### A table of crystals that contain arsenic with their volume per atom and density

We calculated the volume per atom and density of 12 crystals that contain arsenic with PBE in GPAW 26.7.0, and the table collects the results. The mean atomic mass is not a result of the calculations. It follows from the formula.

```
crystal        structure  volume per atom (Å³)  mean atomic mass (u)  density (g/cm³)
Sb7As                R3m                30.741                   116             6.26
GaInBiAs            P3m1                31.462                   117             6.18
InBSbAs             Pmm2                23.502                    81             5.69
CdSnAs2            P-4m2                29.273                    95             5.40
In4Sb2AsP           P3m1                31.851                   101             5.27
AlGaIn6Sb4As4         Pm                31.154                    98             5.24
Ga3SbAs2            Imm2                25.892                    80             5.14
MgCdGe2As4        P222_1                25.854                    73             4.67
CsKBa4As2Br4        Imm2                41.016                    99             4.02
Ca5As3H         P6_3/mcm                23.169                    47             3.39
K2SnAs2S6            P-3                26.736                    49             3.04
NaCaAlAs2           Pmmm                29.256                    48             2.72
```

Of all entries, Sb7As has the highest density (6.26 g/cm³) and NaCaAlAs2 has the lowest (2.72 g/cm³). Comparing any two crystals, the one with the higher mean atomic mass usually has the higher density too. For CsKBa4As2Br4 and InBSbAs, the mean atomic mass is 99 u and 81 u, and the density is 4.02 g/cm³ and 5.69 g/cm³. Here the crystal with the higher mean atomic mass has the lower density, against the tendency. The heavier atoms of CsKBa4As2Br4 do not make it denser than InBSbAs, because they are spread over more space. Its volume per atom, 41.016 Å³, exceeds the 23.502 Å³ of InBSbAs, and density is mass divided by volume per atom. Averaged over the 5 crystals that contain antimony, the density is 5.52 g/cm³. For the remaining crystals the mean is 4.20 g/cm³.